The following table gives the gap between filled and empty levels and maximum atomic spin moment of 7 point defects in crystals that contain germanium. Every value in it was calculated with B3LYP in VASP. These values rest on structures that had already been relaxed, using PBEsol rather than the present method.

```
crystal  crystal structure                                      defect  gap between filled and empty levels (eV)  max. spin moment of an atom (μB)
Ge3N4                I-43d            F interstitial, cell of 29 atoms                                      0.00                               0.1
GeC3O8                  C2                   B-doped, cell of 24 atoms                                      0.97                               0.2
GeC                    R3m  Ge vacancy (site 4 of 5), cell of 29 atoms                                      1.11                               0.5
SiGeO4             P-42_1m                Ge vacancy, cell of 23 atoms                                      0.32                               0.5
Si2GeN4                 Pm  Ge vacancy (site 1 of 2), cell of 27 atoms                                      0.55                               0.8
GeO2                P3_221                Ge vacancy, cell of 26 atoms                                      2.82                               0.9
HfGeO4              Pmn2_1                   V-doped, cell of 24 atoms                                      2.98                               1.0
```

I find the largest gap between filled and empty levels for V-doped HfGeO4, at 2.98 eV, and the smallest for the F interstitial in Ge3N4, at 0.00 eV. As a rough rule, the larger the gap between filled and empty levels, the larger the maximum atomic spin moment, with some exceptions. Not every pair fits. For B-doped GeC3O8 and the Ge vacancy in SiGeO4 the gap between filled and empty levels is 0.97 eV and 0.32 eV, the maximum atomic spin moment 0.2 μB and 0.5 μB, so B-doped GeC3O8 has the smaller maximum atomic spin moment in spite of its larger gap between filled and empty levels. Splitting the table into the 4 crystals that contain oxygen and the rest, I find mean values of gap between filled and empty levels of 1.77 eV and 0.55 eV.